Listed below are 7 elemental crystals together with their density and volume per atom. These quantities were computed at the PBE level, and the unnamed code was used for all calculations.

| crystal | density (g/cm³) | volume per atom (Å³) |
|---|---|---|
| Na (C2/c) | 1.0 | 38.0 |
| Si (Ccce) | 2.6 | 18.2 |
| Se (fcc) | 6.5 | 20.3 |
| Cr (Fddd) | 7.3 | 11.8 |
| Ag (I4_1/amd) | 9.1 | 19.8 |
| Bi (P2_1) | 9.7 | 35.7 |
| Hg (Cmcm) | 10.6 | 31.6 |

The highest density in the table is found for Hg (10.6 g/cm³), and the lowest for Na (1.0 g/cm³). No consistent trend linking the density to the volume per atom can be identified from the values listed. Density follows directly from the mean atomic mass and the volume per atom: the former, in u, is divided by the latter, in Å³, and the quotient is multiplied by 1.6605 to yield g/cm³.